### The maximum atomic spin moments of crystals of space group P-6m2

Below are calculated maximum atomic spin moments for 10 crystals of space group P-6m2. The calculations used LDA and ran in SIESTA 5.4.2. These calculations start from structures that were already relaxed with PBE. The mean atomic mass is bookkeeping. It follows from the formula of each crystal.

| crystal | max. spin moment of an atom (μB) | mean atomic mass (u) |
|---|---|---|
| BaCaMn2O6 | 2.55 | 38.33 |
| BaSrMn2O6 | 2.55 | 43.08 |
| BaMn2CdO6 | 2.57 | 45.56 |
| AlCo4Si | 0.49 | 48.47 |
| Al5Co3Ru2 | 0.79 | 51.38 |
| BaMn2PbO6 | 2.58 | 55.04 |
| Fe3Se2S | 2.64 | 59.59 |
| Co5Pd | 1.70 | 66.85 |
| Co2PdIrGe2 | 0.93 | 93.63 |
| InTlCo2Cu2 | 1.16 | 94.03 |

At the top for maximum atomic spin moment stands Fe3Se2S, with 2.64 μB. At the bottom stands AlCo4Si, with 0.49 μB. The mean atomic mass and the maximum atomic spin moment vary here without a clear connection. 5 crystals in the table contain cobalt. Their mean maximum atomic spin moment is 1.01 μB. For the rest, it is 2.58 μB.